We have now completed MACE-MPA-0 calculations in MACE for 11 crystals of three elements, and the table below gives the resulting Young's modulus and elastic constant C33 for each of them.

<table>
<tr><th>crystal</th><th>structure</th><th>Young's modulus (GPa)</th><th>C33 (GPa)</th></tr>
<tr><td>Y2TeO6</td><td>R-3</td><td>62.4</td><td>81</td></tr>
<tr><td>TaNbO4</td><td>P-42_1m</td><td>200.8</td><td>350</td></tr>
<tr><td>NiIr3Si4</td><td>R3</td><td>222.6</td><td>386</td></tr>
<tr><td>Fe2Co3Ni3</td><td>P-4m2</td><td>225.0</td><td>260</td></tr>
<tr><td>Hf2ZnPt</td><td>P4mm</td><td>136.8</td><td>162</td></tr>
<tr><td>ScAsO4</td><td>I4_1/a</td><td>153.5</td><td>181</td></tr>
<tr><td>NiPd3Si4</td><td>R3</td><td>75.3</td><td>256</td></tr>
<tr><td>YAlN2</td><td>P-6m2</td><td>146.3</td><td>255</td></tr>
<tr><td>Cu5AuI6</td><td>P3m1</td><td>31.6</td><td>67</td></tr>
<tr><td>ZnFeCo2</td><td>P4/mmm</td><td>218.7</td><td>217</td></tr>
<tr><td>GaRh5P</td><td>P4/mmm</td><td>215.7</td><td>322</td></tr>
</table>

On the whole, crystals with a higher elastic constant C33 also tend to have a higher Young's modulus, although the trend is not without exceptions. The comparison between NiPd3Si4 and ScAsO4 runs the other way. Although the elastic constant C33 of NiPd3Si4 is higher, at 256 GPa against 181 GPa, its Young's modulus is lower, at 75.3 GPa against 153.5 GPa. The Young's modulus ranges from 31.6 GPa for Cu5AuI6 up to 225.0 GPa for Fe2Co3Ni3.